Table of density of states near the Fermi level and formation energy for crystals that contain silicon

This table collects calculated values of density of states near the Fermi level and formation energy for 10 crystals that contain silicon. The calculations used PBE as implemented in VASP. No calculation enters the mean atomic mass. It is derived from the formula of each crystal.

| crystal | structure | DOS within 0.2 eV of the Fermi level (states/eV per atom) | mean atomic mass (u) | formation energy (eV/atom) |
|---|---|---|---|---|
| LaZnNiSi | Cmmm | 0.78 | 72.8 | -0.588 |
| NbReSi | P-62m | 0.70 | 102.4 | -0.512 |
| PtRu3Si2Ge2 | Amm2 | 0.44 | 87.5 | -0.289 |
| Nb2Si3C5 | P3m1 | 0.38 | 33.0 | -0.025 |
| Si3Sn2Pb2C3 | R3m | 0.35 | 77.2 | 0.648 |
| SrAl2GaSi | P-3m1 | 0.31 | 47.9 | -0.230 |
| Cd3Si3B2C2 | P-6m2 | 0.26 | 46.7 | 0.749 |
| Si3GeC6 | Cm | 0.16 | 22.9 | 0.513 |
| Na2Al2SiGe | P4mm | 0.16 | 33.4 | -0.149 |
| SiGeC | C2/m | 0.07 | 37.6 | 0.372 |

The formation energy is highest for Cd3Si3B2C2 (0.749 eV/atom). It is lowest for LaZnNiSi (-0.588 eV/atom). Where the density of states near the Fermi level is higher, the formation energy is usually lower. One exception is Si3Sn2Pb2C3. Its density of states near the Fermi level of 0.35 states/eV per atom exceeds the 0.16 states/eV per atom of Na2Al2SiGe, but its formation energy (0.648 eV/atom) is higher than that of Na2Al2SiGe (-0.149 eV/atom). Averaged over the 5 crystals that contain carbon, the formation energy is 0.451 eV/atom. For the remaining crystals the mean is -0.354 eV/atom. These calculations say nothing about whether every crystal listed can be made. A few exist only on paper.